Here we look at 19 crystals of two elements. Their volume per atom, formation energy and density were calculated with PBE, using SIESTA 5.4.2, and are given in the table. Unlike the other columns, the mean atomic mass is taken from the formula and not from the calculations.

| crystal | structure | volume per atom (Å³) | formation energy (eV/atom) | density (g/cm³) | mean atomic mass (u) |
|---|---|---|---|---|---|
| HfOs | CsCl type | 17.37 | -0.6755 | 17.624 | 184.36 |
| AlW2 | Fmmm | 15.84 | 0.0244 | 13.795 | 131.55 |
| WP | I4_1md | 14.75 | -0.3678 | 12.088 | 107.41 |
| Cu3Au | Cu3Au type | 13.53 | -0.0240 | 11.894 | 96.90 |
| TiAu | CsCl type | 17.29 | -0.3080 | 11.760 | 122.42 |
| PtSi | rock salt | 16.13 | -0.3221 | 11.488 | 111.58 |
| AuBi3 | P4/mmm | 31.70 | 0.2236 | 10.790 | 205.98 |
| CoRh | WC type | 12.89 | 0.0459 | 10.424 | 80.92 |
| NbRh | P4/mmm | 15.91 | -0.4300 | 10.216 | 97.91 |
| NiMo | WC type | 13.39 | 0.1519 | 9.586 | 77.32 |
| Ti3Pd5 | P4/mmm | 15.66 | -0.6256 | 8.958 | 84.46 |
| Ga3Ni5 | Cmmm | 12.00 | -0.3438 | 8.695 | 62.83 |
| TiCd | P4/nmm | 19.19 | -0.0753 | 6.935 | 80.14 |
| NbSi2 | P6_422 | 14.76 | -0.5641 | 5.589 | 49.69 |
| ZnO | P4_2/mnm | 12.68 | -1.5634 | 5.328 | 40.69 |
| AlIn | P4/mmm | 22.22 | 0.1740 | 5.298 | 70.90 |
| TiO | P-62m | 10.52 | -2.6289 | 5.041 | 31.93 |
| SnO2 | P3_221 | 17.50 | -1.1821 | 4.767 | 50.24 |
| Al5Mo | P6_322 | 15.50 | -0.2496 | 4.123 | 38.48 |

In general, the density and the mean atomic mass go up together, although not in every case. WP and AuBi3 depart from this pattern. The density is higher for WP (12.088 g/cm³) than for AuBi3 (10.790 g/cm³), yet the mean atomic mass of WP, at 107.41 u, is lower than the 205.98 u found for AuBi3. Although AuBi3 has the heavier atoms, they are spread over more volume, 31.70 Å³ versus 14.75 Å³ for WP. That is why AuBi3 is the less dense of the two. Likewise, for Cu3Au and PtSi the density is higher for Cu3Au (11.894 g/cm³ against 11.488 g/cm³), but the mean atomic mass does not go along with it: 96.90 u for Cu3Au is lower than 111.58 u for PtSi. Density is the mean atomic mass over the volume per atom. For PtSi the atoms are heavier than for Cu3Au, but they also take up more room (16.13 Å³ against 13.53 Å³), and this is why PtSi ends up less dense. The highest density we found belongs to HfOs, at 17.624 g/cm³. The lowest belongs to Al5Mo, at 4.123 g/cm³.